Table of longitudinal speed of sound, transverse speed of sound and density for crystals that contain tungsten

The table lists longitudinal speed of sound, transverse speed of sound and density for 12 crystals that contain tungsten. All values were calculated with CHGNet 0.3.0 in the chgnet package.

<table>
<tr><th>crystal</th><th>longitudinal speed of sound (km/s)</th><th>transverse speed of sound (km/s)</th><th>density (g/cm³)</th></tr>
<tr><td>W2MoO9 (P-3m1)</td><td>7.25</td><td>3.888</td><td>5.855</td></tr>
<tr><td>WGeO5 (Pmma)</td><td>6.79</td><td>3.459</td><td>7.009</td></tr>
<tr><td>WSiO4 (P-42_1m)</td><td>6.60</td><td>3.227</td><td>7.561</td></tr>
<tr><td>HfWSi2O8 (Pm)</td><td>6.57</td><td>3.242</td><td>7.431</td></tr>
<tr><td>RuWO5 (Amm2)</td><td>6.09</td><td>2.813</td><td>6.399</td></tr>
<tr><td>ZrWO4 (P2/c)</td><td>5.07</td><td>1.937</td><td>6.503</td></tr>
<tr><td>W3Mo (P4/mmm)</td><td>4.82</td><td>1.860</td><td>16.662</td></tr>
<tr><td>NbW2 (Fmmm)</td><td>4.79</td><td>1.766</td><td>15.185</td></tr>
<tr><td>TiW2 (Fmmm)</td><td>4.77</td><td>1.760</td><td>14.182</td></tr>
<tr><td>GaInCu2W4O16 (C2)</td><td>4.42</td><td>2.104</td><td>7.624</td></tr>
<tr><td>WSi2 (P6_422)</td><td>4.12</td><td>1.540</td><td>9.761</td></tr>
<tr><td>WSi3Pb3O12 (R3)</td><td>3.13</td><td>1.195</td><td>5.513</td></tr>
</table>

- The highest longitudinal speed of sound is that of W2MoO9, at 7.25 km/s. The lowest longitudinal speed of sound is that of WSi3Pb3O12, at 3.13 km/s.
- There is a tendency here. Crystals with a higher longitudinal speed of sound usually have a higher transverse speed of sound.
- W3Mo goes against this: its longitudinal speed of sound is higher than that of GaInCu2W4O16 (4.82 km/s against 4.42 km/s), yet its transverse speed of sound is lower (1.860 km/s against 2.104 km/s).
- Mean longitudinal speed of sound: 5.74 km/s for the 8 crystals that contain oxygen, 4.62 km/s for the rest.